The table lists the densities of states near the Fermi level of 12 crystals of space group Imm2 that contain nitrogen, calculated with PBEsol in SIESTA 5.4.2. Relaxation of the structures was done first, with PBE. The formula alone determines the mean atomic mass given in the table.

| crystal | mean atomic mass (u) | DOS within 0.2 eV of the Fermi level (states/eV per atom) |
|---|---|---|
| TaWN2 | 98.20 | 0.36 |
| WMoN2 | 76.95 | 0.53 |
| TaNbCN | 74.97 | 0.52 |
| AlIn2As2N | 70.08 | 0.09 |
| TaNb2CN2 | 67.80 | 0.32 |
| Ga2In3As2N3 | 67.58 | 0.13 |
| ZrHfNbN3 | 67.44 | 0.32 |
| ZrHfTiN3 | 59.93 | 0.39 |
| Nb2CN | 52.96 | 0.52 |
| TiNb3N4 | 47.83 | 0.44 |
| ZrTiNbN3 | 45.67 | 0.40 |
| ZrTiCrN3 | 38.85 | 0.35 |

No clear link between mean atomic mass and density of states near the Fermi level appears here. Of all entries, WMoN2 has the highest density of states near the Fermi level, at 0.53 states/eV per atom, and AlIn2As2N the lowest, at 0.09 states/eV per atom.